For 12 crystals of space group Imma, the volume per atom and density were calculated with rigid-ion Morse, using LAMMPS 22 Jul 2025. The values are given in the table below. Unlike the other columns, the mean atomic mass was not calculated but derived from the formula.

| crystal | volume per atom (Å³) | mean atomic mass (u) | density (g/cm³) |
|---|---|---|---|
| BaZrO3 | 14.78 | 55.3 | 6.215 |
| BaSrO2 | 18.91 | 64.2 | 5.640 |
| MgZnO2 | 9.29 | 30.4 | 5.439 |
| SrZrO3 | 14.10 | 45.4 | 5.343 |
| TiZnO3 | 10.17 | 32.2 | 5.263 |
| ZnCoSiO4 | 9.88 | 30.9 | 5.193 |
| MgZnGeO4 | 10.35 | 32.3 | 5.188 |
| MgCoGeO4 | 10.50 | 31.4 | 4.968 |
| TiMnNiO4 | 11.14 | 32.2 | 4.800 |
| MgZrO3 | 12.00 | 32.7 | 4.527 |
| CaZrO3 | 13.19 | 35.9 | 4.514 |
| Mg2TiO4 | 10.99 | 22.9 | 3.465 |

A higher mean atomic mass tends to go with a larger volume per atom in this table. TiZnO3 and Mg2TiO4 run against this tendency. Although TiZnO3 has the higher mean atomic mass (32.2 u, compared with 22.9 u for Mg2TiO4), its volume per atom of 10.17 Å³ is smaller than the 10.99 Å³ of Mg2TiO4. For the 4 crystals that contain zinc, the mean volume per atom is 9.92 Å³. For the remaining crystals it is 13.20 Å³. The largest volume per atom in the table is found for BaSrO2 (18.91 Å³), the smallest for MgZnO2 (9.29 Å³). Along MgZrO3 12.00 Å³, CaZrO3 13.19 Å³, SrZrO3 14.10 Å³, BaZrO3 14.78 Å³, where only one element moves down its group, each step is accompanied by a rise in the volume per atom.